# Crystals of space group Cm: minimum direct gap and volume per atom

For 11 crystals of space group Cm the table gives minimum direct gap and volume per atom. The numbers were calculated with LDA, run in CP2K.

\begin{tabular}{lrr}
\hline
crystal & minimum direct gap (eV) & volume per atom (Å³) \\
\hline
ScGa2BN4 & 2.3 & 10.3 \\
Ga3InO6 & 1.9 & 11.2 \\
Al4Se3S & 1.4 & 23.2 \\
VInN2Cl2 & 1.4 & 17.8 \\
AlGa3AsP3 & 1.4 & 20.4 \\
AlGa2BP4 & 1.0 & 17.5 \\
Al2GaSb2As & 1.0 & 26.1 \\
Cd3SeS2 & 0.7 & 25.4 \\
In2Sb2Te3S3 & 0.5 & 26.4 \\
Al4Ga4P7N & 0.2 & 18.6 \\
Ge2Sb4Te7Se & 0.2 & 29.0 \\
\hline
\end{tabular}

- The 3 crystals that contain antimony have a mean minimum direct gap of 0.6 eV. For the others it is 1.3 eV.
- As the volume per atom goes up, the minimum direct gap mostly goes down.
- Take Al2GaSb2As and Al4Ga4P7N: the volume per atom is larger for Al2GaSb2As (26.1 Å³ against 18.6 Å³), but the minimum direct gap is larger (1.0 eV against 0.2 eV).
- A further case that does not fit is Al4Se3S against AlGa2BP4. Here Al4Se3S has the larger volume per atom, 23.2 Å³ to 17.5 Å³, but its minimum direct gap is larger, 1.4 eV to 1.0 eV.

Keep in mind that these calculations say nothing about whether each crystal can be made. Some are known only on paper.